**Maximum atomic spin moment and volume per atom for a set of crystals that contain platinum**

Calculations with PBE in VASP supply the maximum atomic spin moment and volume per atom of 12 crystals that contain platinum, and these values make up the table below.

| crystal | structure | max. spin moment of an atom (μB) | volume per atom (Å³) |
|---|---|---|---|
| Mg4CoPt4Sn6 | R3m | 0.0 | 21.25 |
| SrCoPtAs2 | P2_1/c | 0.0 | 18.49 |
| Ni3Pt | R-3m | 0.7 | 12.41 |
| NiPt | P4/nmm | 0.7 | 13.38 |
| NiPt | P2 | 0.8 | 13.49 |
| VAl12Pd12Pt | R-3 | 1.9 | 14.78 |
| Fe3Ni2Pt | P4/mmm | 2.7 | 12.30 |
| Fe3Co3Pt2 | P-4m2 | 2.8 | 12.64 |
| FeNi2Pt | P4mm | 2.8 | 12.49 |
| FeNi3Pt4 | P-4m2 | 3.0 | 13.56 |
| Fe2CoNiPt3Rh | Pm | 3.1 | 13.53 |
| Y4Cr6Pt7 | R-3m | 3.2 | 18.14 |

- Of the crystals in the table, Mg4CoPt4Sn6 has the largest volume per atom, at 21.25 Å³, and Fe3Ni2Pt the smallest, at 12.30 Å³.
- In this table, the maximum atomic spin moment and the volume per atom show no clear relation to each other.
- The 7 crystals that contain nickel have a mean volume per atom of 13.02 Å³, the others one of 17.06 Å³.